This table gives calculated values of the Grüneisen parameter and lattice parameter a for 6 crystals of space group Pn-3m, obtained with PBEsol in VASP.

| crystal | Grüneisen parameter at 300 K | a (Å) |
|---|---|---|
| Ni2SiGe3 | 1.855 | 5.60 |
| KNa3O2 | 1.774 | 5.80 |
| Al3GaAu2 | 1.751 | 6.01 |
| Na3LiTe2 | 1.478 | 7.10 |
| Ca3MgGe2 | 1.379 | 6.96 |
| NaLi3Te2 | 1.283 | 6.71 |

Sorted by lattice parameter a, the crystals fall roughly into the reverse order by Grüneisen parameter. A larger lattice parameter a usually comes with a smaller Grüneisen parameter. The tendency does not hold for Na3LiTe2 and NaLi3Te2. The lattice parameter a of Na3LiTe2, 7.10 Å, is larger than that of NaLi3Te2, 6.71 Å, but its Grüneisen parameter, 1.478, is larger than the 1.283 of NaLi3Te2. Ni2SiGe3 has the largest Grüneisen parameter in the table (1.855). The smallest Grüneisen parameter is found for NaLi3Te2 (1.283).